Crystals of space group R-3m compared by band gaps

The rows hold 6 crystals of space group R-3m. Their band gaps are calculated values, obtained with revPBE+D3(BJ) in CP2K 2026.2. Before these calculations, each structure was relaxed with PBEsol. Mean atomic masses follow from the formulas. They are not results of the calculations.

| crystal | band gap (eV) | mean atomic mass (u) |
|---|---|---|
| GaInSb2 | 0.0 | 107.0 |
| SrGaCu2 | 0.0 | 71.1 |
| NaBiS2 | 1.5 | 74.0 |
| Mg2SeS | 1.9 | 39.9 |
| NaInO2 | 2.2 | 42.5 |
| B6P | 2.5 | 13.7 |

Crystals with a higher mean atomic mass tend to have a smaller band gap. Compare NaBiS2 with SrGaCu2. The mean atomic mass is 74.0 u for NaBiS2 and 71.1 u for SrGaCu2. The band gap is 1.5 eV and 0.0 eV. So NaBiS2 has the higher mean atomic mass and yet the larger band gap.